For 13 crystals of space group I4_1/a, we calculated the lattice parameter a and band gap. The calculations used r2SCAN and were carried out in GPAW.

| crystal | a (Å) | band gap (eV) |
|---|---|---|
| LiAlH4 | 4.5576 | 4.57 |
| HfGeO4 | 4.8614 | 4.87 |
| NaAlH4 | 4.9309 | 5.21 |
| BiVO4 | 5.1241 | 2.38 |
| CaZnF4 | 5.2552 | 6.02 |
| Li4PH | 5.3435 | 1.59 |
| AgReO4 | 5.3628 | 2.24 |
| HfV2H4 | 5.4047 | 0.00 |
| BaMoO4 | 5.6150 | 4.54 |
| AuSb4 | 6.1570 | 0.00 |
| AuSn4 | 6.3406 | 0.00 |
| BaMoS4 | 6.4907 | 1.27 |
| BaMoSe4 | 6.7442 | 0.79 |

Moving one element down its group yields the series BaMoO4 4.54 eV, BaMoS4 1.27 eV, BaMoSe4 0.79 eV. The band gap goes down every time. The lattice parameter a and the band gap mostly pull in opposite directions. A larger lattice parameter a usually comes with a smaller band gap. The tendency does not hold for CaZnF4 and LiAlH4. Of the two, CaZnF4 has the larger lattice parameter a, at 5.2552 Å compared with 4.5576 Å. But its band gap of 6.02 eV is larger than the 4.57 eV of LiAlH4.